Crystals of two elements with their computed Debye temperature, maximum zone-centre phonon frequency without LO shift and elastic constant C12

Listed are 14 crystals of two elements together with their Debye temperature, maximum zone-centre phonon frequency without LO shift and elastic constant C12. The numbers come from calculations with PET-OMAD-S, run in UPET.

```
crystal              elastic Debye temperature (K)  max. phonon at Γ, no LO shift (cm⁻¹)  C12 (GPa)
ZrCd3 (I4/mmm)                              226.43                                 171.4         56
GeS (R3m)                                   325.64                                 176.6         29
ZrP (rock salt)                             411.63                                 328.9         42
Hf3Ge (Pm-3n)                               243.98                                 200.9         58
LiO (P6_3/mmc)                              785.79                                 815.1         61
NaCl (rock salt)                            311.13                                 165.8         11
NbP (I4_1md)                                498.84                                 373.0        153
VRh8 (I4/mmm)                               515.43                                 254.5        112
Li2Cd5 (P4/mbm)                             163.86                                 313.4         31
NiRu (P4/mmm)                               491.14                                 250.9        216
Al3Pt (Pm-3n)                               360.56                                 523.1         90
CsBr (rock salt)                            111.39                                  70.9          4
NaAu2 (cubic Laves)                         196.99                                 204.7         69
LaAg (CsCl type)                            120.77                                  98.7         54
```

As a rough rule in this set, the higher the maximum zone-centre phonon frequency without LO shift, the higher the Debye temperature, with some pairs breaking the pattern. There are exceptions, Li2Cd5 among them. Its maximum zone-centre phonon frequency without LO shift (313.4 cm⁻¹) is higher than that of GeS (176.6 cm⁻¹), while its Debye temperature (163.86 K) is lower than that of GeS (325.64 K).